Results for crystals of three elements: density and mean nearest-neighbour distance

The table below lists the density and mean nearest-neighbour distance of 14 crystals of three elements, calculated with PW91 in VASP 6.6.1.

| crystal | structure | density (g/cm³) | mean nearest-neighbour distance (Å) |
|---|---|---|---|
| TaTeS | F-43m | 7.506 | 2.5986 |
| ZnWF6 | R-3 | 5.309 | 1.9939 |
| LiAlO2 | R-3m | 3.320 | 1.9759 |
| ZrWMo | Imma | 11.088 | 2.8481 |
| ZnGeN2 | Pmc2_1 | 5.886 | 1.9250 |
| Ti2Nb3N5 | I4/mmm | 7.010 | 2.1581 |
| NaAlAg3 | P6/mmm | 6.218 | 2.7933 |
| YVO4 | I4_1/amd | 4.144 | 1.8254 |
| CaMgF4 | P4/mmm | 3.228 | 2.2388 |
| Na3AuO | Pm-3m | 4.765 | 2.4983 |
| PtIr5W6 | Pmm2 | 20.392 | 2.7413 |
| Nb6AlGa | Pm-3 | 7.785 | 2.6418 |
| Si2GeSn | P3m1 | 4.092 | 2.4913 |
| Li2CN2 | I4/mmm | 1.503 | 1.5715 |

On the whole, the density rises with the mean nearest-neighbour distance: where the mean nearest-neighbour distance is larger, the density is mostly higher too. CaMgF4 and ZnGeN2 go against this tendency. The mean nearest-neighbour distance is 2.2388 Å for CaMgF4 and 1.9250 Å for ZnGeN2, so it is larger for CaMgF4, but the density of CaMgF4 is lower: 3.228 g/cm³ compared with 5.886 g/cm³. The tendency is broken once more by Na3AuO and Ti2Nb3N5. Although the mean nearest-neighbour distance of Na3AuO is larger (2.4983 Å against 2.1581 Å), the density of Na3AuO is lower, with 4.765 g/cm³ against 7.010 g/cm³.

PW91 usually gives volumes slightly larger than measured, and so densities slightly too low.